### Table of volume per atom and density for crystals that contain palladium

Using UPET with PET-MAD-S 1.6+D3(BJ), we computed volume per atom and density for 14 crystals that contain palladium. The values follow. The mean atomic mass is taken from the formula rather than computed.

| crystal | volume per atom (Å³) | mean atomic mass (u) | density (g/cm³) |
|---|---|---|---|
| HfPdSi (Pnma) | 15.773 | 104 | 10.98 |
| LiHfAlPd (F-43m) | 15.369 | 80 | 8.61 |
| ZrPdSn (half-Heusler) | 21.056 | 105 | 8.32 |
| PdO (P4_2/mmc) | 12.355 | 61 | 8.23 |
| TiPdSn (half-Heusler) | 19.298 | 91 | 7.83 |
| PdPtSe2S2 (P2_1/c) | 20.893 | 87 | 6.94 |
| PdO2 (CdI2 type) | 11.125 | 46 | 6.89 |
| LiTiAlPd (F-43m) | 14.139 | 47 | 5.53 |
| Cs2PdF6 (Fm-3m) | 19.781 | 54 | 4.54 |
| Rb4PdPtC4 (C2/m) | 25.439 | 69 | 4.51 |
| Rb2PdC2 (P-3m1) | 25.587 | 60 | 3.91 |
| Cs2PdCl6 (Fm-3m) | 29.196 | 65 | 3.70 |
| Cs2PdCl4 (P4/mmm) | 36.102 | 73 | 3.38 |
| Rb2PdCl4 (P4/mmm) | 31.267 | 60 | 3.18 |

With 36.102 Å³, Cs2PdCl4 tops the table in volume per atom. At the bottom is PdO2, with 11.125 Å³. Where the volume per atom is larger, the density is usually lower. An exception: ZrPdSn has the larger volume per atom (21.056 Å³ against 14.139 Å³ for LiTiAlPd) but a higher density (8.32 g/cm³ against 5.53 g/cm³). ZrPdSn is denser than LiTiAlPd although its volume per atom is larger, because its atoms are heavier on average: 105 u against 47 u. Likewise, HfPdSi has a larger volume per atom than PdO2 (15.773 Å³ versus 11.125 Å³) but a higher density (10.98 g/cm³ versus 6.89 g/cm³). Although the atoms of HfPdSi take up more room, HfPdSi is the denser of the two. Its mean atomic mass, 104 u, exceeds that of PdO2, 46 u, and this accounts for the difference. For the 3 entries that contain chlorine, the mean volume per atom comes to 32.188 Å³, compared with 18.256 Å³ for the rest.